Calculated values of the lattice parameter a, density and maximum zone-centre phonon frequency without LO shift are given below for 14 crystals of space group I-4m2. They were obtained with r2SCAN, using VASP.

\begin{tabular}{lrrr}
\hline
crystal & a (Å) & density (g/cm³) & max. phonon at Γ, no LO shift (cm⁻¹) \\
\hline
Hg5Te3Se2 & 4.57 & 7.7 & 152 \\
In3Sb2P & 4.49 & 5.4 & 276 \\
In3BiP2 & 4.36 & 5.8 & 298 \\
Cd3TeS2 & 4.34 & 5.1 & 267 \\
In3SbP2 & 4.33 & 5.1 & 306 \\
In3AsP2 & 4.23 & 5.0 & 321 \\
Ga2InSbAs2 & 4.22 & 5.5 & 242 \\
Al3Sb2P & 4.20 & 3.8 & 389 \\
Ga3Sb2P & 4.18 & 5.2 & 323 \\
AlGa2As3 & 4.02 & 4.7 & 382 \\
Be2Hg3Se4S & 3.94 & 6.9 & 503 \\
Mg3Be2Se4S & 3.88 & 3.4 & 527 \\
Si5Ge & 3.87 & 2.9 & 504 \\
NbGaO4 & 3.83 & 5.2 & 679 \\
\hline
\end{tabular}

Among the crystals listed, NbGaO4 has the highest maximum zone-centre phonon frequency without LO shift, at 679 cm⁻¹, whereas the lowest maximum zone-centre phonon frequency without LO shift, 152 cm⁻¹, belongs to Hg5Te3Se2. A tendency is seen for the maximum zone-centre phonon frequency without LO shift to decrease as the lattice parameter a increases: crystals with a larger lattice parameter a mostly show a lower maximum zone-centre phonon frequency without LO shift.

Comparison of In3BiP2 with Ga2InSbAs2 shows a departure from this pattern. The lattice parameter a of In3BiP2 is larger (4.36 Å compared with 4.22 Å), whereas its maximum zone-centre phonon frequency without LO shift is higher (298 cm⁻¹ compared with 242 cm⁻¹). Averaged over the 5 crystals that contain indium, the maximum zone-centre phonon frequency without LO shift amounts to 289 cm⁻¹. For the rest of the table the corresponding mean is 414 cm⁻¹. In the series In3AsP2 321 cm⁻¹, In3SbP2 306 cm⁻¹, In3BiP2 298 cm⁻¹, in which a single element is replaced by the next one down its group, the maximum zone-centre phonon frequency without LO shift falls at each step.